Below are the elastic constant C44, mean nearest-neighbour distance, maximum zone-centre phonon frequency without LO shift and bulk modulus of 11 crystals that contain bismuth. Each value was computed with SevenNet-0 in SevenNet 0.13.0. Calculations of this kind do not show whether all of these crystals can be made. Some of them exist only on paper.

| crystal | C44 (GPa) | mean nearest-neighbour distance (Å) | max. phonon at Γ, no LO shift (cm⁻¹) | bulk modulus (GPa) |
|---|---|---|---|---|
| CoRuBi2O6 (P4/mmm) | 7.24 | 2.107 | 599.66 | 174.0 |
| AlIn2Bi3 (P3m1) | 9.08 | 2.899 | 214.96 | 31.5 |
| Al2In2BiAs3 (R3m) | 14.90 | 2.587 | 288.42 | 46.7 |
| LaLu2BiO6 (P-3m1) | 56.48 | 2.229 | 557.32 | 136.4 |
| LiZr2BiO6 (R3) | 38.91 | 2.116 | 727.80 | 87.1 |
| GaIn2BiS6 (R3) | 14.02 | 2.543 | 294.34 | 66.9 |
| BaLiBi (P-62m) | 13.22 | 3.340 | 196.50 | 25.1 |
| SrCaBi (I4/mmm) | 7.44 | 3.279 | 149.09 | 24.0 |
| InNi2AgBi (P3m1) | 17.56 | 2.647 | 169.08 | 87.3 |
| NaYBi (I4/mmm) | 3.71 | 3.230 | 139.99 | 20.2 |
| La4BiSb (I4mm) | 14.01 | 3.325 | 106.65 | 52.3 |

BaLiBi has the largest mean nearest-neighbour distance in the table (3.340 Å). The smallest mean nearest-neighbour distance is found for CoRuBi2O6 (2.107 Å). There is a general tendency for the mean nearest-neighbour distance to be smaller where the maximum zone-centre phonon frequency without LO shift is higher. The tendency does not hold for BaLiBi and NaYBi. The maximum zone-centre phonon frequency without LO shift of BaLiBi, 196.50 cm⁻¹, is higher than that of NaYBi, 139.99 cm⁻¹, but its mean nearest-neighbour distance, 3.340 Å, is larger than the 3.230 Å of NaYBi.